The following table holds calculated longitudinal speed of sound, bulk modulus and elastic constant C11 for 13 crystals of space group P4/mmm. The calculations used SevenNet-l3i5 and were run in SevenNet 0.13.0.

| crystal | longitudinal speed of sound (km/s) | bulk modulus (GPa) | C11 (GPa) |
|---|---|---|---|
| ZrTiGe2O6 | 7.137 | 168.3 | 258.6 |
| Cs2TaNbO6 | 6.564 | 173.0 | 339.9 |
| Ba2TaAlO6 | 6.221 | 149.8 | 291.1 |
| Ba2SrHf3O9 | 6.055 | 159.7 | 317.1 |
| BaCaRu2O6 | 6.041 | 155.8 | 251.9 |
| MnFe2Ni9 | 5.611 | 171.2 | 228.5 |
| Co2NiSn | 5.075 | 160.6 | 215.3 |
| ZnCdSn2O4 | 4.927 | 129.6 | 170.8 |
| Mg4Te2SeS | 4.593 | 50.7 | 99.6 |
| HfCoPt6 | 4.266 | 236.2 | 309.7 |
| Ba2MnCdO4 | 4.028 | 51.9 | 117.7 |
| Sn2TeS | 3.608 | 46.8 | 74.0 |
| BaSr5GaBiO2 | 3.147 | 28.6 | 49.2 |

On the whole, a higher elastic constant C11 goes with a higher longitudinal speed of sound. The tendency does not hold for HfCoPt6 and MnFe2Ni9. Although HfCoPt6 has a higher elastic constant C11 (309.7 GPa, compared with 228.5 GPa), its longitudinal speed of sound is lower: 4.266 km/s against 5.611 km/s.